Calculated band gaps of crystals of four elements

The table below lists the band gaps I have calculated so far for 7 crystals of four elements, using PBE+U in VASP. The mean atomic mass column is taken from the formulas and not from any of the runs.

```
crystal,band gap (eV),mean atomic mass (u)
NaLaTi2O6 (P4/mmm),2.3,35.4
Al2InCuO4 (P-6m2),0.0,37.0
Na2LiCu3Cl6 (P31m),2.3,38.0
CaTi2PbO6 (Amm2),2.7,43.9
CaCuSeO (Pmmm),0.0,49.6
GaCuSeS (Cc),0.8,61.1
NaMn2InSe4 (I-42m),1.8,70.4
```

The values of band gap do not follow the mean atomic mass in any obvious way. I split the table: the mean band gap is 0.8 eV for the 4 crystals that contain copper and 2.3 eV for the remaining ones.